For 6 crystals of space group Imm2 that contain phosphorus, the table gives the formation energy, lattice parameter a and band gap that SIESTA yields at the PW91 level.

```
crystal     formation energy (eV/atom)   a (Å)  band gap (eV)
Al3AsP2                         -0.634  3.9657            1.5
Al7As2P3N2                      -0.674  3.7495            0.4
TaNbP2                          -0.991  3.3399            0.0
Ga3AsP2                         -0.401  3.9740            1.0
Ga7As2P3N2                      -0.278  3.7858            0.0
In7As2P3N2                      -0.079  4.1045            0.0
```

At 4.1045 Å, the lattice parameter a of In7As2P3N2 exceeds that of every other crystal here, and at 3.3399 Å, the lattice parameter a of TaNbP2 falls below all the rest. Where the formation energy is higher, the lattice parameter a is usually larger too. Ga7As2P3N2 and Al3AsP2 run against this tendency: Ga7As2P3N2 has the higher formation energy of the two (-0.278 eV/atom against -0.634 eV/atom), yet its lattice parameter a, 3.7858 Å, is smaller than that of Al3AsP2, 3.9657 Å. Going down the group in Al7As2P3N2 3.7495 Å, Ga7As2P3N2 3.7858 Å, In7As2P3N2 4.1045 Å, the lattice parameter a increases every time.